Comparing tantalum vacancies by outward shift of the neighbours and defect formation energy

Each row of the table is one of 11 tantalum vacancies, with its outward shift of the neighbours and defect formation energy as obtained from r2SCAN+D3(BJ) calculations in the unnamed code.

| crystal | crystal structure | defect | mean outward shift of neighbours (Å) | defect formation energy (eV) |
|---|---|---|---|---|
| Ta2PdSe3S3 | Cm | Ta vacancy (next to 4 S and 3 Se), cell of 26 atoms | -0.10 | 6.37 |
| TaBiS4 | Cm | Ta vacancy, cell of 35 atoms | -0.09 | 5.01 |
| TiTaAl2 | P4/mmm | Ta vacancy, cell of 31 atoms | -0.02 | 1.69 |
| Zr2TaGe2 | P4/mbm | Ta vacancy, cell of 39 atoms | -0.01 | 2.61 |
| Ta2Sn3Se10 | C2/m | Ta vacancy, cell of 29 atoms | 0.03 | 3.90 |
| TaSe2 | P6_3/mmc | Ta vacancy, cell of 23 atoms | 0.03 | 4.27 |
| TaSn2Se4S2 | P3m1 | Ta vacancy, cell of 35 atoms | 0.05 | 3.03 |
| TaMoSeS3 | P3m1 | Ta vacancy, cell of 23 atoms | 0.05 | 4.28 |
| ZrTa5C6 | P-3m1 | Ta vacancy (site 1 of 3), cell of 47 atoms | 0.06 | 5.69 |
| Ta2WMoS8 | Cm | Ta vacancy (site 1 of 2), cell of 23 atoms | 0.10 | 6.35 |
| Ta2CN | P3m1 | Ta vacancy (next to 3 C and 1 N), cell of 35 atoms | 0.16 | 3.37 |

The two ends of the defect formation energy column are the Ta vacancy in Ta2PdSe3S3, whose value of 6.37 eV is the highest, and the Ta vacancy in TiTaAl2, whose value of 1.69 eV is the lowest. In this table, the outward shift of the neighbours and the defect formation energy show no clear relation to each other. Among the crystals, 5 contain sulfur. Their mean defect formation energy is 5.01 eV, compared with 3.59 eV for the remaining ones.

The defects are neutral, and their energies are for atoms exchanged with the pure elements.